## Densities of states near the Fermi level of crystals that contain bismuth

The following table gathers 13 crystals that contain bismuth, together with their densities of states near the Fermi level as calculated at the PBE level in GPAW. The structures entering these calculations come from an earlier relaxation with PBEsol. Unlike the other columns, the mean atomic mass was not calculated but simply follows from the formula of each crystal.

```
crystal	mean atomic mass (u)	DOS within 0.2 eV of the Fermi level (states/eV per atom)
AgBiSe2 (P4/mmm)	118.7	0.26
In2CoNiBi2 (R3m)	127.5	0.69
NiBi2 (P31m)	158.9	0.43
Ag2Bi (R-3m)	141.6	0.31
Cu2SnBi (Pmmn)	113.7	0.39
BiFeO3 (R3m)	62.6	0.56
NbPb2BiO6 (P4/mmm)	81.2	0.22
In3Au2Bi (R3m)	157.9	0.39
Nb6AlBi (Pm-3)	99.2	1.28
PbBi (P4/mmm)	208.1	0.50
NiBiO3 (R3c)	63.1	0.47
LaBi2 (Cmmm)	185.6	0.53
Cu2Au2BiSb (I4mm)	142.0	0.41
```

If you compare the density of states near the Fermi level with the mean atomic mass, you will not find a consistent pattern in this table. Of all the crystals here, Nb6AlBi has the highest density of states near the Fermi level (1.28 states/eV per atom), while NbPb2BiO6 has the lowest (0.22 states/eV per atom).

The calculations cannot tell us whether each of these crystals can be made, and a few of them exist only on paper.